Distance to the site's neighbours and change in volume per atom of point defects in crystals that contain oxygen

Each row is one of 16 point defects in crystals that contain oxygen. The distance to the site's neighbours and change in volume per atom come from calculations with PET-OMat-S. The program was UPET.

| crystal | crystal structure | defect | mean distance to neighbours (Å) | change in volume (%) |
|---|---|---|---|---|
| GeO2 | P3_121 | 11.1% Ga | 1.85 | 0.24 |
| Li2CuW2O8 | P-1 | 6.25% N | 1.95 | −0.03 |
| YNbO4 | C2/c | 6.25% N | 1.97 | 0.55 |
| ZrHfTi2O8 | Imm2 | Pd-doped, cell of 36 atoms | 2.04 | 0.34 |
| LiIO3 | P6_3 | Sn-doped, cell of 30 atoms | 2.04 | −10.68 |
| Li2PdO2 | Immm | 6.25% N | 2.04 | 0.47 |
| Mg3ZnO4 | Pm-3m | 3.12% N | 2.09 | 0.44 |
| BaTiO3 | P6_3/mmc | Ni-doped, cell of 30 atoms | 2.09 | 1.26 |
| Li2NbBiO6 | R3 | Hf-doped, cell of 40 atoms | 2.10 | 1.01 |
| ZnGeO3 | R-3 | 25% B | 2.11 | −1.63 |
| Ca2SnO4 | Pbam | Au-doped, cell of 28 atoms | 2.19 | 0.20 |
| Mg5ZnO6 | C2/m | 10% Au | 2.30 | 4.49 |
| AlGaO3 | R3c | Pb-doped, cell of 40 atoms | 2.30 | 3.22 |
| GeSnO4 | Cmmm | P-doped, cell of 24 atoms | 2.37 | 8.53 |
| SrSnO3 | Imma | 4.17% S | 2.40 | 3.16 |
| Bi2TeO2 | I4/mmm | 25% P | 2.61 | 10.08 |

- Bi2TeO2 with 25% P has the largest change in volume per atom in the table, at 10.08 %. Sn-doped LiIO3 has the smallest change in volume per atom, at −10.68 %.
- Crystals with a larger distance to the site's neighbours tend to have a larger change in volume per atom as well. The rule is not strict.
- ZnGeO3 with 25% B and YNbO4 with 6.25% N break the pattern. With 2.11 Å against 1.97 Å, ZnGeO3 with 25% B has the larger distance to the site's neighbours. Its change in volume per atom of −1.63 % is smaller than the 0.55 % of YNbO4 with 6.25% N.
- Split the table in two. The 4 crystals that contain lithium have a mean change in volume per atom of −2.31 %. The others have a mean of 2.57 %.